The elastic constant C44 and transverse speed of sound of crystals that contain oxygen

Here we collect 11 crystals that contain oxygen and list their elastic constant C44 and transverse speed of sound. All values were calculated with r2SCAN, using VASP.

```
crystal,structure,C44 (GPa),transverse speed of sound (km/s)
K2O,antifluorite,10.04,2.5
Ba3GeO,Pm-3m,25.98,2.3
CdO,zinc blende,28.45,1.6
Ba3PbO,Pm-3m,28.66,2.1
TiGeO4,F-43m,31.13,3.2
MoO3,P4/nmm,44.49,4.2
WO3,P4/nmm,62.09,3.8
BaPbO3,cubic perovskite,62.48,2.9
SrSnO3,cubic perovskite,92.09,4.0
GeO2,Pa-3,174.50,5.1
SiO2,Pa-3,234.33,7.3
```

The elastic constant C44 runs from 10.04 GPa for K2O up to 234.33 GPa for SiO2. On the whole, elastic constant C44 and transverse speed of sound move in the same direction here. Crystals with a higher elastic constant C44 mostly show a higher transverse speed of sound. A counterexample is CdO, which has a higher elastic constant C44 than K2O (28.45 GPa against 10.04 GPa) and still a transverse speed of sound that is lower (1.6 km/s against 2.5 km/s).